Computed distance to the site's neighbours, gap between filled and empty levels and change in volume per atom of tantalum-doped crystals that contain oxygen

Let's start with the table. It holds the distance to the site's neighbours, gap between filled and empty levels and change in volume per atom of 8 tantalum-doped crystals that contain oxygen, all computed with HSE06 in the unnamed code.

| crystal | crystal structure | defect | mean distance to neighbours (Å) | gap between filled and empty levels (eV) | change in volume (%) |
|---|---|---|---|---|---|
| LiNbO3 | R-3 | Ta-doped, cell of 40 atoms | 1.996 | 5.63 | 0.14 |
| LaVO4 | P2_1/c | Ta-doped, cell of 24 atoms | 1.856 | 5.19 | 1.88 |
| YVO4 | I4_1/a | Ta-doped, cell of 24 atoms | 1.858 | 4.59 | 1.70 |
| MgMoO4 | C2/m | Ta-doped, cell of 24 atoms | 1.843 | 1.37 | 1.09 |
| HfNb3O6 | R-3 | Ta-doped, cell of 40 atoms | 2.010 | 0.48 | -0.55 |
| BiFeO3 | R3c | Ta-doped, cell of 40 atoms | 2.024 | 0.15 | -0.20 |
| SrTiO3 | I4/mcm | Ta-doped, cell of 40 atoms | 2.633 | 0.00 | 0.50 |
| SnO2 | P4_2/mnm | Ta-doped, cell of 24 atoms | 2.011 | 0.00 | 1.12 |

As a rough pattern, crystals with a larger gap between filled and empty levels tend to have a smaller distance to the site's neighbours, though not every pair follows it. Not every pair fits. For Ta-doped LiNbO3 the gap between filled and empty levels is 5.63 eV and for Ta-doped MgMoO4 it is 1.37 eV, so Ta-doped LiNbO3 is ahead there. Its distance to the site's neighbours, however, is larger: 1.996 Å for Ta-doped LiNbO3, 1.843 Å for Ta-doped MgMoO4.